Crystals that contain vanadium: maximum zone-centre phonon frequency without LO shift, density and minimum optical phonon frequency

For 9 crystals that contain vanadium, the maximum zone-centre phonon frequency without LO shift, density and minimum optical phonon frequency were calculated with MACE-MPA-0+D3(BJ) in MACE and are given in the table.

\begin{tabular}{lrrrr}
\hline
crystal & structure & max. phonon at Γ, no LO shift (cm⁻¹) & density (g/cm³) & min. optical phonon at Γ (cm⁻¹) \\
\hline
VFeSb & half-Heusler & 234.11 & 8.073 & 198.8 \\
KVF3 & cubic perovskite & 481.68 & 3.300 & 95.1 \\
VCu3Se4 & P-43m & 317.21 & 5.589 & 68.8 \\
VSnS4 & P3m1 & 360.87 & 4.192 & 11.9 \\
Sr2VBiO6 & I4/m & 690.89 & 6.312 & -81.9 \\
Li2TaVO6 & R-3 & 857.61 & 5.650 & -120.1 \\
HfTi2VO8 & Pmm2 & 702.53 & 6.240 & -122.0 \\
CaTaVO6 & F-43m & 929.40 & 5.343 & -149.1 \\
HfVO4 & P-4m2 & 649.95 & 7.895 & -161.6 \\
\hline
\end{tabular}

Among the crystals listed, the maximum zone-centre phonon frequency without LO shift is highest for CaTaVO6 at 929.40 cm⁻¹ and lowest for VFeSb at 234.11 cm⁻¹. Where the maximum zone-centre phonon frequency without LO shift is higher, the minimum optical phonon frequency is usually lower. This does not hold for Li2TaVO6 and HfVO4. The maximum zone-centre phonon frequency without LO shift of Li2TaVO6 is higher, 857.61 cm⁻¹ against 649.95 cm⁻¹, while its minimum optical phonon frequency is higher, -120.1 cm⁻¹ against -161.6 cm⁻¹. Negative entries among the phonon frequencies stand for imaginary modes, which show that the structure is unstable in this form.